# Films with (100) faces compared by density of states near the Fermi level and work function

Each row is one of 20 films with (100) faces, with its calculated density of states near the Fermi level and work function. The method was r2SCAN, and the program was VASP 6.6.1.

| crystal | crystal structure | film | DOS within 0.2 eV of the Fermi level (states/eV per atom) | work function (eV) |
|---|---|---|---|---|
| TiW3(100) | C2/m | 4.5 Å | 1.36 | 4.698 |
| MgPd2Pt5(100) | I4/mmm | 5.8 Å | 1.32 | 5.120 |
| WMo2(100) | Fmmm | 4.7 Å | 1.30 | 4.007 |
| KNi2Se2(100) | I4/mmm | 5.8 Å | 1.07 | 3.825 |
| TaNb4Ru5(100) | C2/m | 6.6 Å | 0.81 | 4.145 |
| ZrHfN(100) | Cmmm | 3.7 Å | 0.78 | 3.759 |
| ThRh2Si2(100) | I4/mmm | 6.1 Å | 0.73 | 4.109 |
| Ba2IrO4(100) | I4/mmm | 4.0 Å | 0.65 | 2.620 |
| Hf2Al3(100) | Fdd2 | 9.5 Å | 0.64 | 3.980 |
| ThRu2Ge2(100) | I4/mmm | 8.5 Å | 0.64 | 4.235 |
| Cu2As(100) | P4/nmm | 5.6 Å | 0.57 | 4.960 |
| LaNi2P2(100) | I4/mmm | 4.0 Å | 0.54 | 3.411 |
| PtSi(100) | Pnma | 5.6 Å | 0.53 | 5.167 |
| In(100) | I4/mmm | 13.4 Å | 0.51 | 4.048 |
| CrP2(100) | C2/m | 10.6 Å | 0.38 | 4.684 |
| LaCuAuGe2(100) | I-4m2 | 10.7 Å | 0.37 | 3.981 |
| VO2(100) | P4_2/mnm | 4.5 Å | 0.36 | 5.751 |
| Si7C(100) | C2/m | 11.2 Å | 0.33 | 4.489 |
| NaAlSi(100) | P4/nmm | 6.2 Å | 0.29 | 3.876 |
| NbAsP(100) | C2/m | 7.9 Å | 0.27 | 3.822 |

Work function and density of states near the Fermi level show no clear relation in this table. The work function of KNi2Se2(100) is 3.825 eV, that of NbAsP(100) is 3.822 eV, nearly the same. The density of states near the Fermi level is 1.07 states/eV per atom for KNi2Se2(100) but 0.27 states/eV per atom for NbAsP(100). At the top for density of states near the Fermi level stands TiW3(100), with 1.36 states/eV per atom. At the bottom stands NbAsP(100), with 0.27 states/eV per atom. Split the table. The 3 crystals that contain phosphorus average 0.40 states/eV per atom in density of states near the Fermi level, the remaining ones 0.72 states/eV per atom.